The shear modulus, elastic constant C11 and basal-plane product of resistivity and mean free path tabulated here were calculated for 10 crystals of space group P3m1. The calculations used PBEsol and were run in the unnamed code.

```
crystal   shear modulus (GPa)  C11 (GPa)  basal-plane product of resistivity and mean free path (×10⁻¹⁶ Ω m²)
GaAuPdSn                15.47     113.52                                                                  9.2
In2AuPd2                27.23     168.46                                                                  9.3
Al3NiAg                 70.38     207.23                                                                 14.1
AlNiRh                  90.60     337.09                                                                  7.3
TaSi2C3                100.62     415.05                                                                 23.0
NiCuRu2                104.24     425.78                                                                  6.4
NbVCO                  131.53     496.87                                                                 12.9
TaWMoP3                139.52     344.65                                                                 13.9
Zr2VCN2                167.42     469.85                                                                 11.5
ZrHf2C2N               195.05     510.35                                                                 13.3
```

No clear relationship between the shear modulus and the basal-plane product of resistivity and mean free path emerges from this table. The basal-plane product of resistivity and mean free path ranges from 6.4 ×10⁻¹⁶ Ω m² for NiCuRu2 up to 23.0 ×10⁻¹⁶ Ω m² for TaSi2C3. The 4 crystals that contain carbon have a mean basal-plane product of resistivity and mean free path of 15.2 ×10⁻¹⁶ Ω m², against 10.0 ×10⁻¹⁶ Ω m² for the rest.